### Calculated elastic constant C12, Fermi velocity, longitudinal speed of sound and transverse speed of sound: elemental crystals

Here 7 elemental crystals are listed with elastic constant C12, Fermi velocity, longitudinal speed of sound and transverse speed of sound. These values were calculated in VASP with optB86b-vdW.

| crystal | C12 (GPa) | mean Fermi velocity (×10⁵ m/s) | longitudinal speed of sound (km/s) | transverse speed of sound (km/s) |
|---|---|---|---|---|
| Au (fcc) | 151 | 13.346 | 3.17 | 1.075 |
| Ag (fcc) | 96 | 14.101 | 3.79 | 1.745 |
| Cu (fcc) | 132 | 11.087 | 4.94 | 2.433 |
| W (bcc) | 211 | 8.248 | 5.21 | 2.799 |
| Ni (fcc) | 170 | 2.767 | 6.11 | 3.278 |
| Os (hcp) | 240 | 7.804 | 5.89 | 3.451 |
| Ru (fcc) | 244 | 6.827 | 6.85 | 3.911 |

The elastic constant C12 and the transverse speed of sound tend to rise together in this table. Compare Au with Ag. The elastic constant C12 of Au is higher: 151 GPa against 96 GPa. The transverse speed of sound of Au is lower: 1.075 km/s against 1.745 km/s. The elastic constant C12 is highest for Ru (244 GPa). It is lowest for Ag (96 GPa).